# Computed mean nearest-neighbour distance and band gap of selected crystals that contain strontium

I calculated the mean nearest-neighbour distance and band gap for 8 crystals that contain strontium with r2SCAN, using the unnamed code, and list the results below.

```
crystal,structure,mean nearest-neighbour distance (Å),band gap (eV)
BaSr3Zr2Sn2O12,I4mm,2.213,3.32
BaSr3O4,Pm-3m,2.636,2.93
SrSnO3,I4/mcm,2.161,2.55
SrCaTi2O6,P4/mmm,2.092,2.29
SrSn2PbO6,I-42m,2.167,2.22
BaSrNbAlO6,I4/mmm,2.112,0.79
BaSrTiNbO6,F-43m,2.167,0.00
Sr2NiCuAs2,P-6m2,2.673,0.00
```

I find the largest value of mean nearest-neighbour distance for Sr2NiCuAs2, 2.673 Å, and the smallest for SrCaTi2O6, 2.092 Å. The band gap and the mean nearest-neighbour distance do not follow each other in any clear way here.